Mean nearest-neighbour distance, formation energy and effective hole mass for a set of crystals of three elements

This entry collects calculated values of the mean nearest-neighbour distance, formation energy and effective hole mass for 9 crystals of three elements. All calculations were carried out in SIESTA at the BLYP level.

```
crystal   structure  mean nearest-neighbour distance (Å)  formation energy (eV/atom)  hole mass (mₑ)
TaNb3O10         Pm                               1.8783                     −2.8866             5.0
KTaO3           R-3                               2.0979                     −2.8667             3.0
Sc2C3N6        C2/m                               1.4240                     −0.8483             1.2
Cs2IF        P4/mbm                               3.1770                     −2.3500             0.9
Li4CdP2        R-3m                               2.5519                     −0.6698             0.7
LiMgP        P4/nmm                               2.5427                     −0.7741             0.6
Hf4SeS7         R3m                               2.5930                     −1.7478             0.6
Al4AsP3         R3m                               2.4334                     −0.8566             0.3
Li2AgH3        C2/m                               2.0790                     −0.2270             0.2
```

Crystals with a larger effective hole mass tend, on the whole, to have a lower formation energy. One departure from this pattern concerns Li4CdP2 and Al4AsP3. The effective hole mass of Li4CdP2 is larger (0.7 mₑ against 0.3 mₑ), while its formation energy is higher (−0.6698 eV/atom against −0.8566 eV/atom). Among the crystals listed, TaNb3O10 has the largest effective hole mass, at 5.0 mₑ, and Li2AgH3 the smallest, at 0.2 mₑ.